Table: gap between filled and empty levels, distance to the site's neighbours and change in volume per atom for vanadium-doped crystals

This table holds the gap between filled and empty levels, distance to the site's neighbours and change in volume per atom for 15 vanadium-doped crystals. None of it is measured: the numbers were computed with r2SCAN+D3(BJ), using the unnamed plane-wave code.

```
crystal     crystal structure                     defect  gap between filled and empty levels (eV)  mean distance to neighbours (Å)  change in volume (%)
ZrSnSe2S2                P3m1  V-doped, cell of 24 atoms                                      0.00                             2.49                 -2.06
ZrHf3Se3S5                 Cm  V-doped, cell of 24 atoms                                      0.00                             2.49                 -2.16
HfSnS4                  P-3m1  V-doped, cell of 24 atoms                                      0.00                             2.43                 -2.70
W2Se3S                   P3m1  V-doped, cell of 24 atoms                                      0.00                             2.43                 -0.76
TiS2                CdI2 type  V-doped, cell of 27 atoms                                      0.00                             2.38                 -0.94
WMoSeS3                  P3m1  V-doped, cell of 24 atoms                                      0.00                             2.36                 -1.09
MoS2                      R3m  V-doped, cell of 36 atoms                                      0.00                             2.35                 -1.27
GeS2                 P4_2/nmc  V-doped, cell of 24 atoms                                      0.82                             2.20                  0.24
Ba2ZrO4                I4/mmm  V-doped, cell of 35 atoms                                      1.09                             1.97                 -2.33
GaN               zinc blende  V-doped, cell of 32 atoms                                      0.59                             1.97                  0.50
CaTiO3                   Pnma  V-doped, cell of 40 atoms                                      0.52                             1.93                 -0.39
LiTaO3                    R3c  V-doped, cell of 70 atoms                                      3.15                             1.92                 -0.69
CaTa4O11               P6_322  V-doped, cell of 32 atoms                                      2.43                             1.91                 -1.25
Ge3N4                    P31c  V-doped, cell of 28 atoms                                      0.44                             1.85                  0.80
AsPO4                    Pnma  V-doped, cell of 48 atoms                                      3.55                             1.71                  1.71
```

There is a rough trend in the table: a larger distance to the site's neighbours mostly comes with a smaller gap between filled and empty levels. An exception to watch for is V-doped Ba2ZrO4. Its distance to the site's neighbours of 1.97 Å is above the 1.85 Å of V-doped Ge3N4, and still its gap between filled and empty levels (1.09 eV) is larger than that of V-doped Ge3N4 (0.44 eV).

The mean gap between filled and empty levels is 2.15 eV among the 5 crystals that contain oxygen and 0.18 eV among the rest. The distance to the site's neighbours barely differs between V-doped CaTiO3 (1.93 Å) and V-doped LiTaO3 (1.92 Å). The gap between filled and empty levels does: 0.52 eV against 3.15 eV.